### Computed band gaps across crystals that contain scandium

Here we look at 10 crystals that contain scandium. Their band gaps were calculated in VASP 6.6.1 with PBE0, and the table below shows the results. All calculations start from structures that were relaxed with LDA in a previous step. Keep in mind that the mean atomic mass needs no calculation at all: the formula alone determines it.

| crystal | structure | band gap (eV) | mean atomic mass (u) |
|---|---|---|---|
| Sc2TiSiO7 | Cm | 6.77 | 25 |
| Sc2AlIn3N6 | P31m | 3.40 | 45 |
| YScSi2O7 | C2 | 7.65 | 27 |
| ScAl2InO6 | R3 | 6.11 | 31 |
| ScN | P6_3/mmc | 2.12 | 29 |
| Sc2Ti2O7 | C2/m | 6.14 | 27 |
| Sc2AlInO6 | R3 | 6.23 | 33 |
| Sc2Si2O7 | C2/m | 7.35 | 23 |
| ScTaO4 | I-4m2 | 4.94 | 48 |
| ScAlO3 | R3c | 7.53 | 24 |

Of all the crystals here, YScSi2O7 has the largest band gap (7.65 eV), while ScN has the smallest (2.12 eV). As a rule, though not without exceptions, the crystals whose band gap is larger are those whose mean atomic mass is lower. Not every pair follows the trend. Compare YScSi2O7 and Sc2Si2O7: the band gap is 7.65 eV for YScSi2O7 and 7.35 eV for Sc2Si2O7, while the mean atomic mass is 27 u and 23 u, so here the mean atomic mass is higher for the crystal whose band gap is larger.